### Films with (100) faces and their ionisation energy and minimum direct gap

Below you'll find the ionisation energy and minimum direct gap of 8 films with (100) faces. Everything was calculated in VASP 6.6.1 at the PBE+D3 level. All structures had already been relaxed with PBE before these calculations.

```
crystal         crystal structure    film  ionisation energy (eV)  minimum direct gap (eV)
SiO2(100)                P4_12_12   5.1 Å                    8.55                      5.6
SrI2(100)                    Pnma   6.3 Å                    6.41                      4.0
Na4AgCl5(100)                Immm   8.0 Å                    5.64                      2.7
Mg2SnO4(100)                 Pbam  13.0 Å                    6.48                      1.8
GaCuS2(100)                Pmn2_1   3.8 Å                    5.18                      1.1
AlGaInAs3(100)               Imm2   8.3 Å                    4.98                      1.0
Al2AsP(100)                 P-4m2   6.0 Å                    5.46                      0.6
Si2PbC3(100)                 Imm2   9.8 Å                    5.03                      0.6
```

In most cases, a crystal with a larger minimum direct gap also has a higher ionisation energy. AlGaInAs3(100) and Al2AsP(100) don't follow the trend. The minimum direct gap of AlGaInAs3(100) is 1.0 eV, that of Al2AsP(100) 0.6 eV, yet AlGaInAs3(100) has the lower ionisation energy: 4.98 eV against 5.46 eV.